PBE calculations with CP2K 2026.2 were performed for 11 films with (10-10) faces that contain hafnium, and the resulting work function, surface energy and density of states near the Fermi level are given in the table.

| crystal | crystal structure | film | work function (eV) | surface energy (J/m²) | DOS within 0.2 eV of the Fermi level (states/eV per atom) |
|---|---|---|---|---|---|
| Hf2CO(10-10) | R-3m | 3.8 Å | 3.4 | 2.25 | 0.452 |
| ScHf3(10-10) | P6_3/mmc | 11.1 Å | 3.6 | 1.66 | 1.138 |
| HfN(10-10) | NiAs type | 10.9 Å | 3.7 | 2.12 | 0.387 |
| ZrHf(10-10) | R-3m | 5.5 Å | 3.8 | 1.61 | 1.387 |
| Hf3CN2(10-10) | P-3m1 | 8.4 Å | 3.9 | 2.72 | 0.353 |
| Hf2S(10-10) | P6_3/mmc | 11.7 Å | 3.9 | 2.08 | 0.700 |
| Hf(10-10) | hcp | 13.9 Å | 4.0 | 1.91 | 1.186 |
| ZrHf2C3(10-10) | P-3m1 | 8.6 Å | 4.0 | 3.92 | 0.637 |
| HfTi2N3(10-10) | P-3m1 | 8.0 Å | 4.1 | 2.54 | 0.484 |
| Hf2NbN3(10-10) | P-3m1 | 8.3 Å | 4.1 | 2.52 | 0.445 |
| HfTa2C3(10-10) | P-3m1 | 11.1 Å | 4.5 | 3.75 | 0.297 |

The upper end of the surface energy range is occupied by ZrHf2C3(10-10) (3.92 J/m²) and the lower end by ZrHf(10-10) (1.61 J/m²). Crystals with a higher surface energy tend to show a lower density of states near the Fermi level. An exception is provided by ZrHf2C3(10-10) and HfN(10-10): ZrHf2C3(10-10) has the higher surface energy (3.92 J/m² against 2.12 J/m²), yet its density of states near the Fermi level is higher (0.637 states/eV per atom against 0.387 states/eV per atom). When the crystals are divided according to whether they contain carbon, mean surface energies of 3.16 J/m² (for the 4 that do) and 2.06 J/m² (for the others) are obtained.